For 11 point defects in crystals that contain cadmium, the gap between filled and empty levels and defect formation energy were calculated at the LDA level in Quantum ESPRESSO. The results are tabulated below.

```
crystal,crystal structure,defect,gap between filled and empty levels (eV),defect formation energy (eV)
MgZn2CdO4,P3m1,"H interstitial, cell of 33 atoms",0.000,-0.091
Zn3CdHg2Te6,P3m1,"Cd-on-Hg antisite (site 2 of 2), cell of 36 atoms",0.069,-0.475
Cd7Te2S5,R3m,"Cd vacancy (site 2 of 7), cell of 41 atoms",0.000,2.796
ZnCd3S4,Cm,"Cd-on-Zn antisite, cell of 32 atoms",1.052,0.365
CdHgTeSe,P3m1,"Hg-on-Cd antisite, cell of 36 atoms",0.000,0.545
Cd2Sn2Se3S,R3m,"Cd interstitial, cell of 33 atoms",0.000,2.246
VCd2AsO7,Cm,"O vacancy (site 3 of 5), cell of 32 atoms",0.838,4.598
CdHgSeS,P3m1,"Se interstitial, cell of 37 atoms",0.000,1.486
MgZn3Cd2O6,P3m1,"Zn vacancy (site 1 of 3), cell of 35 atoms",0.000,5.939
Be5CdO6,Cm,"Be vacancy (site 1 of 5), cell of 35 atoms",0.017,8.662
MgZnCdHgTe4,I-4,"Zn-on-Mg antisite, cell of 32 atoms",0.587,0.938
```

The defect formation energy did not follow the gap between filled and empty levels in any evident way. A mean defect formation energy of 4.777 eV was found for the 4 crystals that contain oxygen, compared with 1.129 eV for the remainder. The Be vacancy in Be5CdO6 came out with the highest defect formation energy, 8.662 eV. At the other end, the Cd-on-Hg antisite in Zn3CdHg2Te6 gave -0.475 eV. Only neutral defects were considered. The energies given assumed that atoms were exchanged with the pure elements.